Here are 8 films with (110) faces, each with its mean nearest-neighbour distance and work function as calculated using r2SCAN in the unnamed code.

```
crystal	crystal structure	film	mean nearest-neighbour distance (Å)	work function (eV)
NiSi2(110)	fluorite	11.4 Å	2.2931	4.642
Y2ZnPt(110)	P4/mmm	12.6 Å	2.9434	3.440
ZrSi2(110)	Fddd	8.8 Å	2.5377	3.843
Ca(110)	fcc	7.8 Å	3.8158	2.787
PbBi(110)	P4/mmm	10.0 Å	3.3490	3.721
MgNbPt2(110)	P4/mmm	6.1 Å	2.7555	4.399
Hf4CdAu(110)	–	9 Å, Cd at the surface	2.8685	4.283
ZrAg5(110)	P4/mmm	6.2 Å	2.8649	4.088
```

Ca(110) has the largest mean nearest-neighbour distance in the table, 3.8158 Å, and NiSi2(110) the smallest mean nearest-neighbour distance, 2.2931 Å. On the whole, crystals with a larger work function have a smaller mean nearest-neighbour distance, though the rule is not strict. The trend is not without exceptions. The work function of Hf4CdAu(110) is larger than that of ZrSi2(110), 4.283 eV compared with 3.843 eV, but the mean nearest-neighbour distance of Hf4CdAu(110) is larger: 2.8685 Å against 2.5377 Å.